What follows is a table of 19 crystals of space group Cmmm. The formation energy and net spin moment per atom in it were calculated at the PBE level with SIESTA. The mean atomic mass isn't a calculated result. It follows directly from the chemical formula.

\begin{tabular}{lrrr}
\hline
crystal & formation energy (eV/atom) & net moment per atom (μB) & mean atomic mass (u) \\
\hline
Fe5Ni & -0.014 & 2.29 & 56.32 \\
FeCo & -0.034 & 2.22 & 57.39 \\
Fe4Co3Pd & -0.029 & 2.16 & 63.32 \\
Fe3Co2Ni & -0.038 & 2.10 & 57.35 \\
Fe3Co2Pd & 0.004 & 2.09 & 65.30 \\
Fe3Co2Pt & -0.074 & 2.07 & 80.08 \\
Fe2CoNi & -0.021 & 1.87 & 57.33 \\
CoNiPt2 & -0.089 & 0.87 & 126.95 \\
MgCrF4 & -3.053 & 0.67 & 25.38 \\
MnGe3Te4 & -0.090 & 0.62 & 97.90 \\
V3WO8 & -2.439 & 0.41 & 38.72 \\
Ba2FeSnO6 & -2.078 & 0.39 & 54.52 \\
FeCuH4 & 0.208 & 0.34 & 20.57 \\
TaV3O8 & -2.650 & 0.33 & 38.48 \\
VSO & -1.632 & 0.32 & 33.00 \\
VFeO4 & -1.875 & 0.27 & 28.46 \\
HfVO4 & -2.895 & 0.17 & 48.90 \\
Ba2YNi4O8 & -1.802 & 0.13 & 48.42 \\
Ti3WO8 & -2.868 & 0.07 & 37.95 \\
\hline
\end{tabular}

If you sort by net spin moment per atom, Fe5Ni comes out on top with 2.29 μB and Ti3WO8 at the bottom with 0.07 μB. Net spin moment per atom and formation energy broadly move in the same direction in this set: a larger net spin moment per atom tends to come with a higher formation energy. Fe3Co2Pt and FeCuH4 go against the trend. The net spin moment per atom is larger for Fe3Co2Pt (2.07 μB versus 0.34 μB), but the formation energy of Fe3Co2Pt (-0.074 eV/atom) is lower than that of FeCuH4 (0.208 eV/atom). Another exception: MgCrF4 has a larger net spin moment per atom than Ba2YNi4O8 (0.67 μB against 0.13 μB), but its formation energy is lower, -3.053 eV/atom compared with -1.802 eV/atom. Averaged over the 7 crystals that contain cobalt, the net spin moment per atom comes to 1.91 μB, compared with 0.50 μB for the remaining ones.